### Crystals of space group Fm-3m: calculated minimum optical phonon frequency, lattice parameter a, maximum zone-centre phonon frequency without LO shift and bulk modulus

For 7 crystals of space group Fm-3m, the minimum optical phonon frequency, lattice parameter a, maximum zone-centre phonon frequency without LO shift and bulk modulus listed here were calculated with vdW-DF2, using SIESTA.

| crystal | min. optical phonon at Γ (cm⁻¹) | a (Å) | max. phonon at Γ, no LO shift (cm⁻¹) | bulk modulus (GPa) |
|---|---|---|---|---|
| Li3Au | 156 | 6.333 | 371 | 37.0 |
| Li3Zn | 143 | 6.338 | 379 | 24.4 |
| Li3Ag | 167 | 6.451 | 364 | 31.7 |
| Li3Cd | 174 | 6.607 | 359 | 25.7 |
| RbKMg2F6 | 101 | 8.261 | 456 | 68.7 |
| RbKCa2F6 | -84 | 9.037 | 470 | 51.1 |
| RbKCd2F6 | -96 | 9.039 | 483 | 57.6 |

Crystals with a higher minimum optical phonon frequency mostly have a lower bulk modulus. One exception is Li3Ag: its minimum optical phonon frequency is higher than that of Li3Zn (167 cm⁻¹ against 143 cm⁻¹), yet its bulk modulus, 31.7 GPa, is higher than that of Li3Zn, 24.4 GPa. Across the table, the bulk modulus is highest for RbKMg2F6 (68.7 GPa) and lowest for Li3Zn (24.4 GPa). The 3 crystals that contain potassium have a mean bulk modulus of 59.1 GPa, the others one of 29.7 GPa. In the table of phonon frequencies, negative entries stand for imaginary frequencies, and an imaginary frequency indicates that the structure is not stable in this form. As with any calculations of this type, they do not establish that all of these crystals can be made, and some exist only on paper.